## The transverse speed of sound, shear modulus, Poisson's ratio and volume per atom of crystals of three elements

The table below lists the transverse speed of sound, shear modulus, Poisson's ratio and volume per atom of 12 crystals of three elements, as calculated with PET-OMat-S in UPET 0.3.1.

| crystal | structure | transverse speed of sound (km/s) | shear modulus (GPa) | Poisson's ratio | volume per atom (Å³) |
|---|---|---|---|---|---|
| Mg3FeB8 | Cmmm | 6.4 | 137.21 | 0.170 | 8.92 |
| AlB3As4 | P-43m | 4.1 | 74.88 | 0.210 | 16.38 |
| YNbC2 | R-3m | 4.6 | 138.10 | 0.214 | 13.31 |
| CaY2Se4 | P2/m | 2.4 | 26.11 | 0.233 | 28.76 |
| LaCdGe | P-6m2 | 2.3 | 36.70 | 0.233 | 26.14 |
| Ba5SeS4 | C2/m | 2.3 | 23.33 | 0.256 | 34.37 |
| LaTlSe2 | R-3m | 1.7 | 18.46 | 0.271 | 32.72 |
| NiCuRh | P3m1 | 2.9 | 83.23 | 0.302 | 12.47 |
| Ta2Ni5Pd5 | Pmmm | 2.6 | 79.23 | 0.315 | 13.77 |
| FeCo2Ni | Pmmm | 2.9 | 71.06 | 0.320 | 11.05 |
| TiCoGe2 | Pmn2_1 | 2.4 | 42.26 | 0.356 | 14.46 |
| RbTl6Au4 | P-6m2 | 0.7 | 6.31 | 0.412 | 27.94 |

On the whole, the transverse speed of sound is higher where the shear modulus is higher, though the tendency is not without exceptions. The tendency has exceptions. One is NiCuRh, which has a higher shear modulus than AlB3As4 (83.23 GPa against 74.88 GPa) but a transverse speed of sound of 2.9 km/s, lower than the 4.1 km/s of AlB3As4. The highest transverse speed of sound in the table belongs to Mg3FeB8, at 6.4 km/s, and the lowest to RbTl6Au4, at 0.7 km/s.